**Calculated work function and mean nearest-neighbour distance of films that contain tin**

Listed are 7 films that contain tin together with their work function and mean nearest-neighbour distance. The numbers come from calculations with PBE, run in CP2K 2026.2.

| crystal | crystal structure | film | work function (eV) | mean nearest-neighbour distance (Å) |
|---|---|---|---|---|
| ZnSnAsP(11-20) | R3m | 6.2 Å | 5.16 | 2.477 |
| SnSe2(11-20) | P6_222 | 10.0 Å | 5.12 | 2.572 |
| SiGeSn2(010) | – | 8 Å, Sn at the surface | 4.32 | 2.603 |
| Sn2Sb3As5(11-20) | – | 10 Å, Sn at the surface | 4.56 | 2.769 |
| Pd3Sn(111) | Cu3Au type | 7.0 Å | 4.62 | 2.836 |
| AgSn(111) | – | 10 Å, Sn at the surface | 4.06 | 2.934 |
| SnPbSe2(11-20) | R-3m | 6.5 Å | 4.29 | 2.968 |

The work function mostly runs against the mean nearest-neighbour distance. Crystals whose mean nearest-neighbour distance is larger generally show a smaller work function. Compare Pd3Sn(111) with SiGeSn2(010). The mean nearest-neighbour distance is 2.836 Å for Pd3Sn(111) and 2.603 Å for SiGeSn2(010), so Pd3Sn(111) has the larger mean nearest-neighbour distance. Even so, its work function is larger: 4.62 eV against 4.32 eV.